Crystals of two elements: shear modulus and volume per atom

Calculations with LDA in CP2K were carried out for 10 crystals of two elements. The table lists the resulting shear modulus and volume per atom. The mean atomic mass listed was obtained from the formula of each crystal.

| crystal | shear modulus (GPa) | volume per atom (Å³) | mean atomic mass (u) |
|---|---|---|---|
| Si3C5 (P-43m) | 235.8 | 8.9 | 18 |
| CoGe (P2_13) | 89.0 | 11.6 | 66 |
| AlNi (CsCl type) | 82.4 | 11.2 | 43 |
| Si5C (Imm2) | 81.2 | 15.8 | 25 |
| InMo (CsCl type) | 55.7 | 17.2 | 105 |
| Cu3N (ReO3 type) | 43.5 | 13.2 | 51 |
| BSb (P-6m2) | 31.3 | 22.0 | 66 |
| TiS3 (P2_1/m) | 27.1 | 17.2 | 36 |
| BiSe (P-3m1) | 25.9 | 28.3 | 144 |
| InBr (Cmcm) | 11.2 | 29.1 | 97 |

As a rule, where the shear modulus was higher, the volume per atom was smaller. Against the tendency, CoGe shows a higher shear modulus than AlNi (89.0 GPa vs. 82.4 GPa), while its volume per atom is larger (11.6 Å³ vs. 11.2 Å³). The upper end of the shear modulus range was 235.8 GPa, for Si3C5. The lower end was 11.2 GPa, for InBr.